Crystals that contain bismuth: effective hole mass, minimum optical phonon frequency, maximum zone-centre phonon frequency without LO shift and minimum direct gap

This table covers 8 crystals that contain bismuth. For each one it gives the effective hole mass, minimum optical phonon frequency, maximum zone-centre phonon frequency without LO shift and minimum direct gap. We calculated these with LDA, using SIESTA 5.4.2.

```
crystal	hole mass (mₑ)	min. optical phonon at Γ (cm⁻¹)	max. phonon at Γ, no LO shift (cm⁻¹)	minimum direct gap (eV)
In3BiO6 (R3)	2.196	113.5	595.46	2.224
ZrCoBi (half-Heusler)	1.215	186.2	228.31	1.737
GaAg2BiO4 (P-3m1)	1.592	11.4	653.45	1.595
GaCu2BiO4 (P-3m1)	1.790	22.8	712.70	1.401
NaBiPI (R3m)	0.424	60.5	267.84	1.327
TaBiC2 (R3m)	0.645	61.2	751.50	1.157
GaAu2BiO4 (P-3m1)	0.425	30.5	671.97	1.044
NaLi5Bi2 (P3m1)	0.219	38.7	388.89	0.670
```

The largest effective hole mass belongs to In3BiO6, with 2.196 mₑ. The smallest effective hole mass belongs to NaLi5Bi2, with 0.219 mₑ. The minimum direct gap and the effective hole mass tend to rise together. A crystal with a larger minimum direct gap usually has a larger effective hole mass too.

ZrCoBi and GaCu2BiO4 go against this trend. The minimum direct gap of ZrCoBi is larger (1.737 eV against 1.401 eV). But its effective hole mass is smaller (1.215 mₑ against 1.790 mₑ). We split the table into two groups. The 4 crystals that contain oxygen have a mean effective hole mass of 1.501 mₑ. The others average 0.626 mₑ.